Computed work function, surface energy, band gap and mean nearest-neighbour distance of films that contain nitrogen

We calculated the work function, surface energy, band gap and mean nearest-neighbour distance of 18 films that contain nitrogen with PBEsol, using Quantum ESPRESSO 7.5, and the results are collected in the table.

\begin{tabular}{lrrrrrr}
\hline
crystal & crystal structure & film & work function (eV) & surface energy (J/m²) & band gap (eV) & mean nearest-neighbour distance (Å) \\
\hline
ZrMoN2(11-20) & P-6m2 & 7.5 Å & 3.77 & 1.859 & 0.000 & 2.0946 \\
Nb4N3(100) & I4/mmm & 4.4 Å & 3.29 & 1.774 & 0.000 & 2.1345 \\
Zr5CN4(100) & C2/m & 9.3 Å & 3.70 & 2.857 & 0.000 & 2.1664 \\
Ta2NbCN2(010) & Amm2 & 18.3 Å & 4.52 & 3.584 & 0.000 & 2.0666 \\
HfMoN2(11-20) & P-6m2 & 4.4 Å & 3.96 & 2.582 & 0.000 & 2.0822 \\
TiCrN2(110) & P4/mmm & 4.2 Å & 3.36 & 1.345 & 0.000 & 1.9706 \\
ZrTiN2(11-20) & R-3m & 7.8 Å & 2.83 & 2.893 & 0.000 & 2.0567 \\
Ti3CN2(001) & Immm & 18.0 Å & 3.01 & 2.958 & 0.000 & 2.0786 \\
Nb3CN2(001) & Immm & 9.4 Å & 3.49 & 2.102 & 0.000 & 2.1233 \\
HfTiN2(11-20) & P-6m2 & 7.6 Å & 3.92 & 2.936 & 0.000 & 2.0635 \\
TaN(10-10) & P-62m & 16.4 Å & 4.44 & 2.980 & 0.000 & 2.0726 \\
TaNbN2(100) & Imm2 & 8.8 Å & 4.32 & 3.337 & 0.000 & 2.1384 \\
ZrTiNbN3(010) & Imm2 & 4.4 Å & 2.80 & 1.501 & 0.000 & 2.1403 \\
HfWN2(11-20) & P-6m2 & 4.4 Å & 4.09 & 2.824 & 0.000 & 2.0869 \\
Nb3V2N5(010) & Amm2 & 21.4 Å & 4.03 & 3.409 & 0.000 & 2.1105 \\
ZrHfN2(110) & P4/mmm & 6.8 Å & 2.32 & 1.628 & 0.000 & 2.2001 \\
Zr2HfN3(010) & Immm & 4.5 Å & 2.73 & 1.685 & 0.000 & 2.2044 \\
HfTi5N6(100) & C2/m & 9.0 Å & 3.24 & 2.919 & 0.000 & 2.0386 \\
\hline
\end{tabular}

The surface energy spans from 1.345 J/m² for TiCrN2(110) up to 3.584 J/m² for Ta2NbCN2(010). As a rule, though not a strict one, the crystals with a larger work function are also those with a higher surface energy. One exception is ZrMoN2(11-20) compared with Ti3CN2(001). Although the work function of ZrMoN2(11-20) is larger, at 3.77 eV against 3.01 eV, its surface energy of 1.859 J/m² is lower than the 2.958 J/m² of Ti3CN2(001).